Below are the bulk modulus and elastic constant C44 of 10 crystals of two elements. The values come from BEEF-vdW calculations done in VASP, not from measurement.

| crystal | structure | bulk modulus (GPa) | C44 (GPa) |
|---|---|---|---|
| SnO2 | I-42d | 14.8 | 5.28 |
| BeTe | zinc blende | 56.2 | 49.13 |
| In2Rh | antifluorite | 83.0 | 25.93 |
| Ti3Cu | Pm-3n | 118.6 | 40.55 |
| PtS | rock salt | 134.6 | 17.54 |
| Ti3Pd5 | P4/mmm | 149.9 | 57.93 |
| TiNi3 | Cu3Au type | 182.9 | 112.94 |
| TaPd | P4/mmm | 197.7 | 110.44 |
| CrNi4 | I4/m | 208.2 | 141.26 |
| TaPt | P4/mmm | 237.9 | 148.34 |

The elastic constant C44 and the bulk modulus broadly follow each other in this table: where one is higher, the other is mostly higher. Against the tendency, the bulk modulus of BeTe is lower than that of PtS (56.2 GPa against 134.6 GPa), even though BeTe has the higher elastic constant C44 (49.13 GPa against 17.54 GPa). The highest bulk modulus belongs to TaPt, at 237.9 GPa. The lowest belongs to SnO2, at 14.8 GPa.